Table of formation energy, transverse speed of sound, Young's modulus and longitudinal speed of sound for crystals that contain germanium

Below are calculated values of the formation energy, transverse speed of sound, Young's modulus and longitudinal speed of sound for 10 crystals that contain germanium. The method is MACE-MPA-0, and the program is MACE 0.3.16.

| crystal | structure | formation energy (eV/atom) | transverse speed of sound (km/s) | Young's modulus (GPa) | longitudinal speed of sound (km/s) |
|---|---|---|---|---|---|
| Ti2SiGe | P2_1/c | -0.6694 | 3.783 | 193.92 | 6.8 |
| Ge3Sn2Te4Se | R3m | -0.2093 | 1.461 | 32.71 | 2.7 |
| Zr2Si3GeN8 | C2/m | -0.6919 | 4.761 | 291.33 | 8.6 |
| Ca2SiGeO6 | Fm-3m | -2.6328 | 5.489 | 329.01 | 8.9 |
| Be2GeSnAs4 | I-4 | -0.1738 | 2.695 | 90.55 | 4.8 |
| NiPtGe | Amm2 | -0.3366 | 1.516 | 83.44 | 4.0 |
| Pt2SiGe | P2_1/c | -0.5938 | 2.008 | 139.32 | 4.3 |
| VWSi3Ge | Amm2 | -0.2945 | 4.239 | 347.01 | 7.0 |
| Fe6Ge2B | P-62m | -0.1467 | 2.898 | 178.10 | 5.5 |
| Ge5SnN8 | I-4 | 0.0296 | 3.729 | 205.38 | 7.0 |

Of all crystals in the table, Ca2SiGeO6 has the highest longitudinal speed of sound, at 8.9 km/s. The lowest longitudinal speed of sound belongs to Ge3Sn2Te4Se, at 2.7 km/s. As a tendency, the longitudinal speed of sound is higher in crystals whose transverse speed of sound is higher. This does not hold for every pair. Ti2SiGe and Ge5SnN8 go against this tendency. The transverse speed of sound of Ti2SiGe is higher, 3.783 km/s against 3.729 km/s. Yet its longitudinal speed of sound is lower, 6.8 km/s against 7.0 km/s. The longitudinal speed of sound averages 7.1 km/s over the 5 crystals that contain silicon. Over the rest it averages 4.8 km/s. Whether each crystal can be made is not settled by such calculations. Some of them exist only on paper.